For 6 crystals that contain indium I calculated the elastic constant C33, density and elastic constant C44 with r2SCAN, using VASP. The results are in the table below.

| crystal | C33 (GPa) | density (g/cm³) | C44 (GPa) |
|---|---|---|---|
| InAgO (P4/mmm) | 215 | 7.59 | 6.50 |
| AlIn2AsP2 (I-4m2) | 102 | 4.42 | 47.03 |
| In4AsP3 (I-42m) | 94 | 4.93 | 44.36 |
| Al2InBi3 (P3m1) | 81 | 6.37 | 19.27 |
| Al2GaInSb4 (P-4m2) | 81 | 4.90 | 36.72 |
| InBiTe2 (R-3m) | 42 | 7.13 | 35.92 |

On the whole, density falls as elastic constant C44 rises in this table, with some exceptions. In4AsP3 does not fit the trend. Compared with Al2GaInSb4, its elastic constant C44 is higher (44.36 GPa against 36.72 GPa), while its density is higher (4.93 g/cm³ against 4.90 g/cm³). The highest density in the table belongs to InAgO (7.59 g/cm³), the lowest to AlIn2AsP2 (4.42 g/cm³).